Computed c-axis product of resistivity and mean free path and Fermi velocity of crystals of space group R-3m

This table holds c-axis product of resistivity and mean free path and Fermi velocity of 7 crystals of space group R-3m. None of it is measured. I calculated everything with PBEsol in GPAW. Unlike the other columns, the mean atomic mass needs no calculation. The formula gives it.

```
crystal  c-axis product of resistivity and mean free path (×10⁻¹⁶ Ω m²)  mean Fermi velocity (×10⁵ m/s)  mean atomic mass (u)
Sc2C                                                             90.117                             1.9                    34
TiNbGe2                                                          16.863                             3.5                    72
TiNbSi2                                                          18.186                             3.6                    49
CaSi2                                                            35.032                             4.1                    32
PtIr                                                              3.907                             4.9                   194
TiNbC2                                                            9.692                             6.2                    41
InTl                                                              8.367                            12.2                   160
```

A higher mean atomic mass tends to go with a smaller c-axis product of resistivity and mean free path, though not in every case. Compare Sc2C and CaSi2. The mean atomic mass of Sc2C is higher (34 u against 32 u), but its c-axis product of resistivity and mean free path, 90.117 ×10⁻¹⁶ Ω m², is larger than that of CaSi2, 35.032 ×10⁻¹⁶ Ω m². Sc2C has the largest c-axis product of resistivity and mean free path in the table, 90.117 ×10⁻¹⁶ Ω m². PtIr has the smallest, 3.907 ×10⁻¹⁶ Ω m².